### Crystals of space group Imm2: bulk modulus, mean nearest-neighbour distance and estimated Vickers hardness

Listed below are bulk modulus, mean nearest-neighbour distance and estimated Vickers hardness of 14 crystals of space group Imm2. Every value was calculated with PET-OMAD-S using UPET.

| crystal | bulk modulus (GPa) | mean nearest-neighbour distance (Å) | estimated Vickers hardness (GPa) |
|---|---|---|---|
| In2B3P5 | 110 | 2.10 | 9.7 |
| Si9C | 99 | 2.17 | 9.0 |
| Si9Ge | 86 | 2.35 | 7.5 |
| In5Sb3As2 | 46 | 2.70 | 3.3 |
| Ga3In2As3N2 | 86 | 2.28 | 6.0 |
| AlB4Sb2As3 | 100 | 2.16 | 10.8 |
| Ga2InSb3 | 45 | 2.67 | 3.4 |
| Al5Sb3As2 | 57 | 2.53 | 4.7 |
| Si3Ge3Sn4 | 57 | 2.53 | 4.2 |
| Si3Ge2Sn | 70 | 2.43 | 5.5 |
| Si3GeSn2 | 62 | 2.49 | 4.7 |
| Al2In3As5 | 58 | 2.52 | 4.2 |
| AlB4Sb3As2 | 97 | 2.18 | 9.2 |
| Al3AsPN | 100 | 2.18 | 7.2 |

The mean nearest-neighbour distance and the bulk modulus tend to move in opposite directions: a crystal whose mean nearest-neighbour distance is larger usually has a lower bulk modulus. Al3AsPN runs against this: its mean nearest-neighbour distance is larger than that of Si9C (2.18 Å against 2.17 Å), yet its bulk modulus, 100 GPa, is higher than the 99 GPa of Si9C. In5Sb3As2 shows the largest mean nearest-neighbour distance here (2.70 Å), In2B3P5 the smallest (2.10 Å).